### Table of crystals that contain scandium with their mean nearest-neighbour distance, density and formation energy

For 11 crystals that contain scandium, the table gives the mean nearest-neighbour distance, density and formation energy that PBE calculations in GPAW 26.7.0 yield. We take the mean atomic mass from the chemical formula. No calculation is needed for it.

| crystal | structure | mean atomic mass (u) | mean nearest-neighbour distance (Å) | density (g/cm³) | formation energy (eV/atom) |
|---|---|---|---|---|---|
| ScInSn2 | Heusler | 99.30 | 3.2187 | 6.4 | -0.0638 |
| ScAg | CsCl type | 76.41 | 2.9747 | 6.3 | -0.2949 |
| ScTe | NiAs type | 86.28 | 2.9476 | 5.6 | -1.1783 |
| ScGa | CsCl type | 57.34 | 2.9061 | 5.0 | -0.5943 |
| NaScAg2AsP | P321 | 64.93 | 2.6866 | 5.6 | -0.5413 |
| MgSc2Se4 | spinel | 61.44 | 2.6224 | 4.0 | -1.5874 |
| ScTaFe4 | P6_3mc | 74.88 | 2.5583 | 9.1 | -0.2290 |
| Y2Sc3N5 | C2/m | 38.27 | 2.2815 | 5.0 | -1.7829 |
| YScAlN3 | Pmmm | 33.81 | 2.1955 | 4.8 | -1.3828 |
| Sc5AlN6 | C2/m | 27.98 | 2.1866 | 4.2 | -1.7343 |
| LiScCoH5 | P4/nmm | 14.48 | 1.7234 | 2.9 | -0.3985 |

Of all entries, ScTaFe4 has the highest density, at 9.1 g/cm³, and LiScCoH5 the lowest density, at 2.9 g/cm³. In most cases, a crystal with a higher mean atomic mass also shows a higher density. ScTe runs against this tendency: its mean atomic mass is higher than that of ScTaFe4 (86.28 u against 74.88 u), yet its density is lower (5.6 g/cm³ against 9.1 g/cm³). ScTe has heavier atoms than ScTaFe4, yet it has the lower density. The reason lies in the volume per atom, which is 25.584 Å³ for ScTe and 13.649 Å³ for ScTaFe4.